Here I collect 8 point defects in crystals that contain gallium together with their outward shift of the neighbours and maximum shift of a host atom. All values come from my own GFN1-xTB calculations in tblite.

```
crystal,crystal structure,defect,mean outward shift of neighbours (Å),max. shift of a host atom (Å)
Al2GaAs3,I-4m2,"Al-on-Ga antisite, cell of 30 atoms",-0.068,0.07
AlGa3O6,Cm,"Al-on-Ga antisite (site 3 of 3), cell of 30 atoms",-0.036,0.04
Al5Ga2As7,C2,"Ga vacancy, cell of 27 atoms",-0.254,0.27
Ga6SbAs5,Cm,"As vacancy (site 5 of 5), cell of 23 atoms",-0.288,0.81
Al2GaInP4,Pm,"Al-on-In antisite, cell of 32 atoms",-0.216,0.24
Ga4SbAs3,Amm2,"As vacancy (site 1 of 2), cell of 31 atoms",-0.260,1.09
Al2GaAsP2,Imm2,"Al-on-Ga antisite, cell of 30 atoms",-0.066,0.07
Al3Ga2AsP4,Cm,"P-on-Al antisite (site 2 of 3), cell of 30 atoms",0.027,0.26
```

The maximum shift of a host atom ranges from 0.04 Å for the Al-on-Ga antisite in AlGa3O6 up to 1.09 Å for the As vacancy in Ga4SbAs3. As a rough rule, the larger the maximum shift of a host atom, the smaller the outward shift of the neighbours, with some exceptions. Not every pair fits. For the P-on-Al antisite in Al3Ga2AsP4 and the Al-on-Ga antisite in Al2GaAs3 the maximum shift of a host atom is 0.26 Å and 0.07 Å, the outward shift of the neighbours 0.027 Å and -0.068 Å, so the P-on-Al antisite in Al3Ga2AsP4 has the larger outward shift of the neighbours in spite of its larger maximum shift of a host atom.